On the densities of states near the Fermi level of crystals that contain gallium

We consider here 11 crystals that contain gallium, whose densities of states near the Fermi level were computed with MS2 in VASP and are listed in the table that follows. The geometries used here are those obtained from an earlier relaxation with r2SCAN. The column giving the mean atomic mass is derived from the formula, not from the calculations.

```
crystal             mean atomic mass (u)  DOS within 0.2 eV of the Fermi level (states/eV per atom)
Ga5Pb3 (C222)                     121.28                                                       0.45
GaAgTe2 (P3m1)                    108.20                                                       0.39
SrGa3Pd (Cmcm)                     80.64                                                       0.30
MgGaAu (P-62m)                     97.00                                                       0.28
ScAl2GaP4 (P4/mmm)                 36.57                                                       0.26
Sc2GaP3 (P-6m2)                    42.09                                                       0.20
GaInSbN (Pmc2_1)                   80.08                                                       0.11
ZnGa2GeO6 (P-6m2)                  37.34                                                       0.07
GaIn2BiP2 (P3m1)                   95.05                                                       0.03
Al2Ga2PN3 (Cm)                     33.30                                                       0.02
AlGa2As2N (Cm)                     55.05                                                       0.02
```

On the whole, crystals with a higher mean atomic mass also have a higher density of states near the Fermi level, though the tendency is not without exceptions. Compare GaIn2BiP2 with ScAl2GaP4. With 95.05 u against 36.57 u, GaIn2BiP2 has a higher mean atomic mass, yet its density of states near the Fermi level of 0.03 states/eV per atom is lower than the 0.26 states/eV per atom of ScAl2GaP4. With mean atomic masses of 80.64 u and 80.08 u, SrGa3Pd and GaInSbN are hardly distinguishable in this respect, yet the density of states near the Fermi level is 0.30 states/eV per atom for the one and 0.11 states/eV per atom for the other. Averaged over the 3 crystals that contain nitrogen, the density of states near the Fermi level is 0.05 states/eV per atom, compared with 0.25 states/eV per atom for the others.